This entry gives band gap, density and volume per atom for 8 crystals that contain lead. The values come from vdW-DF-C09 calculations in SIESTA. The mean atomic mass is not a calculated result. It follows from the formula.

| crystal | band gap (eV) | mean atomic mass (u) | density (g/cm³) | volume per atom (Å³) |
|---|---|---|---|---|
| TiSnPb2O6 (P4mm) | 1.68 | 67.7 | 8.45 | 13.31 |
| SrLi4Pb3N4 (I-42m) | 0.00 | 66.1 | 6.29 | 17.46 |
| SnPbSeS (Amm2) | 0.58 | 109.2 | 7.00 | 25.91 |
| Ca3PbSe4 (Pm-3m) | 1.19 | 80.4 | 5.05 | 26.45 |
| Ge4Pb7C3 (R3m) | 0.00 | 126.9 | 7.94 | 26.53 |
| CaPb3Se4 (Pm-3m) | 0.42 | 122.2 | 7.17 | 28.29 |
| Pb2TeSe (Pmc2_1) | 0.31 | 155.2 | 8.14 | 31.68 |
| CsPbCl3 (cubic perovskite) | 1.90 | 89.3 | 4.19 | 35.39 |

Volume per atom and mean atomic mass tend to rise together. Where the volume per atom is larger, the mean atomic mass is mostly higher. Compare CsPbCl3 with Ge4Pb7C3. CsPbCl3 has the larger volume per atom (35.39 Å³ against 26.53 Å³), but its mean atomic mass is lower (89.3 u against 126.9 u). For volume per atom, the top value is 35.39 Å³, for CsPbCl3. The bottom value is 13.31 Å³, for TiSnPb2O6.